## Phonon-limited resistivity at 300 K, volume per atom and electron mean free path at 300 K of crystals that contain nitrogen

The table holds calculated phonon-limited resistivity at 300 K, volume per atom and electron mean free path at 300 K of 9 crystals that contain nitrogen. Method: PBEsol. Program: unnamed code.

```
crystal    structure  resistivity from phonons at 300 K (μΩ cm)  volume per atom (Å³)  electron mean free path at 300 K (nm)
CaGaN         P4/nmm                                         13                15.523                                   18.6
ZrTiN         Pmn2_1                                         28                13.881                                    5.3
Ti2AlN          R-3m                                         21                12.979                                    8.6
Ti3VAl2N2       P3m1                                         28                12.483                                    5.8
Hf3TiN4       P4/mmm                                         19                10.972                                    4.2
ZrHf2VN4        P3m1                                         65                10.767                                    2.5
Nb2MoN3        P-6m2                                         43                10.402                                    4.2
WMo3N4         P-6m2                                         15                 9.864                                    5.5
VWN2            Imm2                                         13                 9.233                                    6.8
```

Sorted by electron mean free path at 300 K, the crystals show a mostly falling phonon-limited resistivity at 300 K. A crystal with a longer electron mean free path at 300 K usually has a lower phonon-limited resistivity at 300 K. Compare Ti3VAl2N2 and Hf3TiN4. For Ti3VAl2N2, the electron mean free path at 300 K is 5.8 nm, for Hf3TiN4 it is 4.2 nm. So the electron mean free path at 300 K of Ti3VAl2N2 is longer. But the phonon-limited resistivity at 300 K of Ti3VAl2N2, 28 μΩ cm, is higher than that of Hf3TiN4, 19 μΩ cm.